# Computed maximum zone-centre phonon frequency without LO shift, density, mean nearest-neighbour distance and minimum direct gap for crystals of space group I4/mcm

We report the calculated maximum zone-centre phonon frequency without LO shift, density, mean nearest-neighbour distance and minimum direct gap of 7 crystals of space group I4/mcm. All values come from r2SCAN runs in GPAW 26.7.0.

| crystal | max. phonon at Γ, no LO shift (cm⁻¹) | density (g/cm³) | mean nearest-neighbour distance (Å) | minimum direct gap (eV) |
|---|---|---|---|---|
| NaGaS2 | 408 | 3.2 | 2.50 | 3.2 |
| NaGaSe2 | 290 | 4.5 | 2.62 | 2.2 |
| NaGaTe2 | 234 | 5.0 | 2.84 | 0.7 |
| NaInTe2 | 192 | 5.2 | 3.00 | 1.2 |
| LiInTe2 | 195 | 5.2 | 2.98 | 1.0 |
| InTlSe2 | 233 | 6.9 | 2.83 | 1.0 |
| TlSe | 194 | 8.1 | 2.89 | 0.9 |

Among these crystals, the density of TlSe is highest, at 8.1 g/cm³. That of NaGaS2 is lowest, at 3.2 g/cm³. Crystals with a higher maximum zone-centre phonon frequency without LO shift tend to have a lower density. InTlSe2 departs from this trend: its maximum zone-centre phonon frequency without LO shift of 233 cm⁻¹ exceeds the 192 cm⁻¹ of NaInTe2, yet its density of 6.9 g/cm³ is higher than the 5.2 g/cm³ of NaInTe2. Going down the group for the varied element, the density increases at every step (NaGaS2 3.2 g/cm³, NaGaSe2 4.5 g/cm³, NaGaTe2 5.0 g/cm³). Crystals that contain sodium, 4 in number, average 4.5 g/cm³ in density, while the rest average 6.7 g/cm³. NaInTe2 (maximum zone-centre phonon frequency without LO shift 192 cm⁻¹, density 5.2 g/cm³) and TlSe (maximum zone-centre phonon frequency without LO shift 194 cm⁻¹, density 8.1 g/cm³) match in maximum zone-centre phonon frequency without LO shift but not in density.